Calculations with PBEsol in VASP were carried out for 11 crystals of space group P4mm that contain antimony. The table gives the resulting formation energy and volume per atom. The mean atomic mass requires no calculation of the crystal, as it is fixed by the chemical formula.

| crystal | formation energy (eV/atom) | volume per atom (Å³) | mean atomic mass (u) |
|---|---|---|---|
| CoSbO3 | −1.0581 | 10.878 | 46 |
| Co3Ag3Sb2 | 0.1491 | 15.578 | 93 |
| TaMo2SbN2 | −0.1576 | 13.261 | 87 |
| LaYCu2Sb4 | −0.7118 | 22.986 | 105 |
| Ag3Ir3Sb2 | 0.1747 | 16.954 | 143 |
| SrHfSb2S2 | −1.0261 | 23.581 | 96 |
| Nb2Ge2BiSb | −0.2987 | 19.278 | 110 |
| SrHfSb2Te2 | −0.7642 | 27.604 | 127 |
| CrSbO3 | −1.5140 | 11.553 | 44 |
| SrHfSb2Se2 | −0.9474 | 25.025 | 111 |
| AlIn4Sb4P | 0.1085 | 25.812 | 100 |

At the two ends of the range in volume per atom are CoSbO3, with 10.878 Å³, and SrHfSb2Te2, with 27.604 Å³. A higher mean atomic mass mostly goes together with a larger volume per atom in this table. Not every pair follows the trend, however. Ag3Ir3Sb2 has a higher mean atomic mass than AlIn4Sb4P, with 143 u compared with 100 u, but its volume per atom of 16.954 Å³ is smaller than the 25.812 Å³ of AlIn4Sb4P. The volume per atom increases monotonically in the series SrHfSb2S2 23.581 Å³, SrHfSb2Se2 25.025 Å³, SrHfSb2Te2 27.604 Å³, where only one element varies, down a group of the periodic table. For the 3 crystals that contain hafnium, the volume per atom averages 25.403 Å³. The corresponding figure for the other crystals is 17.038 Å³.